The table below contains 9 crystals with the cubic Laves structure, together with their lattice parameter a, bulk modulus and elastic constant C11 as calculated in UPET with PET-OMat-S.

```
crystal  a (Å)  bulk modulus (GPa)  C11 (GPa)
TaCo2    6.717              213.33      341.6
NbMo2    7.458              209.06      245.9
HfZn2    7.347              110.29      190.2
SrAl2    8.284               47.71       98.7
SrCo2    7.461               67.81       86.9
RbBi2    9.698               30.77       47.1
Ga2Pb    8.311               37.36       39.2
Li2Pb    7.997               25.74       36.7
KPb2     9.590               21.39       23.5
```

The bulk modulus is highest for TaCo2, at 213.33 GPa, and lowest for KPb2, at 21.39 GPa. In most cases, the crystals with a higher elastic constant C11 are also those with a higher bulk modulus.

An exception is found in SrAl2 and SrCo2: although the elastic constant C11 of SrAl2 is higher (98.7 GPa against 86.9 GPa), its bulk modulus is lower than that of SrCo2 (47.71 GPa against 67.81 GPa). Among the crystals listed, 3 contain lead. Their mean bulk modulus is 28.16 GPa, compared with 113.16 GPa for the rest.